**Calculated band gaps of crystals that contain arsenic**

This entry gives the calculated band gaps for 8 crystals that contain arsenic, obtained with PBE+SOC in VASP 6.6.1. The calculations use crystal structures relaxed beforehand with another method, PBE. Unlike the other columns, the mean atomic mass follows directly from the formula, not from the calculations.

| crystal | structure | mean atomic mass (u) | band gap (eV) |
|---|---|---|---|
| Ga3InAs4 | P-43m | 77.96 | 0.000 |
| Ga3BAs4 | P-43m | 64.96 | 0.420 |
| Ga2AsP | R3m | 61.34 | 0.638 |
| Al2AsP | R3m | 39.96 | 1.333 |
| Al8Sb3As5 | Cm | 59.73 | 0.529 |
| NiAgAsBr | R3m | 80.35 | 0.000 |
| In4AsN3 | P-43m | 72.03 | 0.000 |
| In2AsP | R3m | 83.88 | 0.000 |

In most pairs of crystals, the one with the larger band gap has the lower mean atomic mass. Against the trend, the mean atomic mass of Ga2AsP is higher than that of Al8Sb3As5, 61.34 u against 59.73 u, although its band gap is larger, 0.638 eV against 0.529 eV.

In the series Al2AsP 1.333 eV, Ga2AsP 0.638 eV, In2AsP 0.000 eV, one element moves down its group of the periodic table, and the band gap falls at each step. The mean band gap is 0.000 eV for the 3 crystals that contain indium and 0.584 eV for all other entries.